## Effective electron mass and band gap in a set of crystals that contain boron

I used GPAW 26.7.0 with r2SCAN to calculate the effective electron mass and band gap of 6 crystals that contain boron, and the table lists the results. I took the structures from an earlier relaxation with PBEsol.

\begin{tabular}{lrrr}
\hline
crystal & structure & electron mass (mₑ) & band gap (eV) \\
\hline
InBN2 & I-42d & 0.3 & 2.229 \\
B6P & R-3m & 0.4 & 2.695 \\
AlGaIn2B2As6 & Cm & 0.3 & 0.446 \\
BAsO4 & I-4 & 0.7 & 5.209 \\
GaBO3 & R-3c & 0.6 & 4.870 \\
AlB2PN2 & I-4m2 & 0.3 & 1.262 \\
\hline
\end{tabular}

The band gap is largest for BAsO4 and smallest for AlGaIn2B2As6, with values of 5.209 eV and 0.446 eV. The table shows a general trend of larger effective electron masses in crystals with larger band gaps.